Here we look at 8 films that contain nickel. The table shows their work function, density of states near the Fermi level and maximum atomic spin moment. We calculated these values with vdW-DF, using SIESTA 5.4.2. The crystal structures were relaxed before these calculations. This was done with another method, PBEsol.

```
crystal        crystal structure                    film  work function (eV)  DOS within 0.2 eV of the Fermi level (states/eV per atom)  max. spin moment of an atom (μB)
MnNi3(311)            Cu3Au type                   5.3 Å                3.99                                                        1.2                             3.961
CoNiRu(010)               P2_1/m                   5.1 Å                4.16                                                        1.6                             1.595
CoNi6(100)                  C2/m                  14.9 Å                4.29                                                        1.4                             1.662
AlFeNi2(110)                   –  8 Å, Fe at the surface                4.31                                                        0.9                             2.977
CoNi2(0001)            CdI2 type                   6.0 Å                4.55                                                        1.4                             1.744
Fe3Co2Ni(110)             P4/mmm                   8.0 Å                4.59                                                        0.7                             2.898
Fe3Ni(111)            Cu3Au type                   6.0 Å                4.77                                                        1.1                             2.747
Ni2Pd(001)                  C2/c                  10.5 Å                4.97                                                        1.6                             0.778
```

Let us start with the maximum atomic spin moment. MnNi3(311) has the largest maximum atomic spin moment in the table, at 3.961 μB. Ni2Pd(001) has the smallest, at 0.778 μB. There is a tendency in the table. Crystals with a larger maximum atomic spin moment generally show a lower density of states near the Fermi level. It holds for most crystals, but not necessarily for all. The trend has exceptions, and MnNi3(311) and Fe3Co2Ni(110) are one example. MnNi3(311) has a larger maximum atomic spin moment than Fe3Co2Ni(110) (3.961 μB versus 2.898 μB). Still, the density of states near the Fermi level of MnNi3(311) is higher (1.2 states/eV per atom versus 0.7 states/eV per atom).